## Maximum atomic spin moments of crystals of space group R3m that contain oxygen

This brief covers 15 crystals of space group R3m that contain oxygen. Their maximum atomic spin moments were calculated with r2SCAN, run in VASP. Structures come from an earlier relaxation with PBE+U. The mean atomic mass is not a calculated result but follows from the formula.

| crystal | mean atomic mass (u) | max. spin moment of an atom (μB) |
|---|---|---|
| LiMn5O8 | 29 | 4.42 |
| CaV3O6 | 29 | 1.63 |
| V3AsO7 | 31 | 1.91 |
| BaV3O6 | 39 | 1.66 |
| Fe2AgRh3O8 | 47 | 3.98 |
| Ca2V2PbO8 | 40 | 0.00 |
| MgZnFe4O8 | 32 | 4.09 |
| LiCr2Ga3O8 | 32 | 2.92 |
| Fe2Co3AgO8 | 37 | 4.02 |
| LiMn3CrO8 | 27 | 3.02 |
| LiAl10FeO17 | 21 | 4.09 |
| V4Pt3O13 | 50 | 1.53 |
| Mn3ZnFe8O16 | 33 | 4.28 |
| Sr4MnRe2O12 | 51 | 4.20 |
| SrV3O6 | 34 | 1.65 |

The largest maximum atomic spin moment belongs to LiMn5O8 and the smallest maximum atomic spin moment to Ca2V2PbO8. The maximum atomic spin moment does not follow the mean atomic mass in any clear way here. Of the entries, 6 contain vanadium. Their mean maximum atomic spin moment is 1.40 μB, compared with 3.89 μB for the others.